**Defect formation energy, maximum shift of a host atom and outward shift of the neighbours in point defects in crystals that contain carbon**

The defect formation energy, maximum shift of a host atom and outward shift of the neighbours shown here were calculated for 8 point defects in crystals that contain carbon with MACE 0.3.16 at the MACE-MPA-0 level.

```
crystal	crystal structure	defect	defect formation energy (eV)	max. shift of a host atom (Å)	mean outward shift of neighbours (Å)
ZrHfC2	R-3m	Zr-on-Hf antisite, +1% biaxial strain in the (0001) plane, cell of 32 atoms	0.3	0.02	0.02
TiCrC2	R-3m	Cr vacancy, cell of 27 atoms	4.6	0.07	0.06
Ti2W3CN4	P3m1	W-on-Ti antisite (site 1 of 2), cell of 40 atoms	2.3	0.02	0.00
TaNb5C2N4	Cm	Nb vacancy (site 5 of 5), cell of 23 atoms	2.2	0.13	0.05
Al4C3	C2/m	C vacancy (6-fold site), +1.2% biaxial strain in the (11-20) plane, cell of 27 atoms	1.2	0.08	0.05
Si5SnC6	P3m1	Si vacancy (site 1 of 5), cell of 47 atoms	6.2	0.16	0.12
Si2Ge3C3	P3m1	Ge-on-Si antisite (site 1 of 2), cell of 32 atoms	0.4	0.13	0.01
Ti3CN2	P-3m1	Ti vacancy (next to 6 N), cell of 23 atoms	4.4	0.08	0.08
```

For most crystals, the larger the outward shift of the neighbours, the higher the defect formation energy. The trend does not always hold. The Zr-on-Hf antisite in ZrHfC2 has a larger outward shift of the neighbours than the W-on-Ti antisite in Ti2W3CN4 (0.02 Å against 0.00 Å), yet its defect formation energy is lower: 0.3 eV compared with 2.3 eV. At 0.12 Å, the outward shift of the neighbours of the Si vacancy in Si5SnC6 is the largest in the table. At 0.00 Å, that of the W-on-Ti antisite in Ti2W3CN4 is the smallest. The energies refer to neutral defects and to atoms taken from or returned to the pure elements.